For 13 crystals of space group C222 that contain tin, the lattice parameter a and lattice parameter b were calculated with PBEsol using SIESTA, and the values are given below.

```
crystal,a (Å),b (Å)
Si2SnO6,5.2582,9.3807
YNb2V4Sn6,5.5629,9.6156
TiSn3O8,5.6031,10.4017
Zr2TiSnO8,5.5606,10.5483
CoAuSn8,6.4444,11.3730
NiAuSn8,6.4321,11.4808
NiPdSn8,6.3662,11.4913
NiAgSn8,6.4419,11.5239
CoNiSn8,6.2562,11.5657
NiCuSn8,6.3110,11.5732
AuPtSn8,6.4874,11.6060
AuPdSn8,6.5354,11.6196
AuSn8Sb,6.6499,12.2156
```

A tendency is seen for the lattice parameter b to rise with the lattice parameter a: a larger lattice parameter a mostly goes with a larger lattice parameter b. One exception is given by CoAuSn8, whose lattice parameter a (6.4444 Å) is larger than that of CoNiSn8 (6.2562 Å) while its lattice parameter b (11.3730 Å) is smaller than that of CoNiSn8 (11.5657 Å). No monotonic trend of the lattice parameter a is found down the group in the series NiCuSn8 6.3110 Å, NiAgSn8 6.4419 Å, NiAuSn8 6.4321 Å. The 3 crystals that contain oxygen have a mean lattice parameter a of 5.4740 Å. For the others, the mean is 6.3487 Å. The smallest lattice parameter a was calculated for Si2SnO6 and the largest for AuSn8Sb, with values of 5.2582 Å and 6.6499 Å respectively.